## Calculated electron mean free path at 300 K, mean nearest-neighbour distance and electron–phonon coupling constant of crystals that contain aluminium

Below are 6 crystals that contain aluminium. The electron mean free path at 300 K, mean nearest-neighbour distance and electron–phonon coupling constant in the table come from r2SCAN calculations run in the unnamed code. The mean atomic mass is not a calculated result. It follows directly from the chemical formula.

```
crystal	electron mean free path at 300 K (nm)	mean atomic mass (u)	mean nearest-neighbour distance (Å)	electron–phonon coupling λ
Ta2Al3Rh (P6_3/mmc)	4	91.0	2.62	0.40
ZrNb3Al2C2 (P3m1)	6	56.0	2.37	0.39
Ti3Al (Pmmn)	3	42.6	2.78	0.46
Al4CoNi2Cu (Pmmm)	11	43.5	2.47	0.31
Al5W (R32)	11	53.1	2.71	0.33
ScAl2 (cubic Laves)	10	33.0	2.83	0.26
```

The extremes of the electron–phonon coupling constant are Ti3Al at 0.46 and ScAl2 at 0.26. The electron–phonon coupling constant and the electron mean free path at 300 K tend to move in opposite directions in this table. The trend breaks for Al5W and ScAl2. Although Al5W has the larger electron–phonon coupling constant of the two (0.33 and 0.26), its electron mean free path at 300 K is longer, at 11 nm against 10 nm.